# Elastic constant C12, elastic constant C33 and mean nearest-neighbour distance: results for crystals of space group R3m

Here are the calculated elastic constant C12, elastic constant C33 and mean nearest-neighbour distance of 11 crystals of space group R3m. Method: SevenNet-l3i5, run in SevenNet.

```
crystal,C12 (GPa),C33 (GPa),mean nearest-neighbour distance (Å)
Ga3In2P5,35.21,126.89,2.43
Al4GaAs5,43.24,117.00,2.48
Si3Ge7,49.70,118.48,2.43
CaMg2HgS4,52.70,117.60,2.70
YAgTeS,55.35,58.74,2.84
TiSiC2,102.87,280.44,1.95
SrHfO2F2,112.98,171.34,2.19
NiIrRu2Si8,143.25,256.84,2.40
Co2Ni2RuSi10,145.38,229.09,2.32
HfTi3TaN5,186.74,382.99,2.16
TiWCN,280.51,464.01,2.13
```

Across the table, the mean nearest-neighbour distance ranges from 1.95 Å for TiSiC2 to 2.84 Å for YAgTeS. The mean nearest-neighbour distance and the elastic constant C33 mostly run against each other: a larger mean nearest-neighbour distance usually means a lower elastic constant C33. The trend fails for NiIrRu2Si8 and SrHfO2F2. NiIrRu2Si8 has the larger mean nearest-neighbour distance of the two, 2.40 Å against 2.19 Å. Still, its elastic constant C33 is higher, at 256.84 GPa against 171.34 GPa. SrHfO2F2 and HfTi3TaN5 have nearly the same mean nearest-neighbour distance (2.19 Å and 2.16 Å). Their elastic constant C33 differs clearly: 171.34 GPa against 382.99 GPa.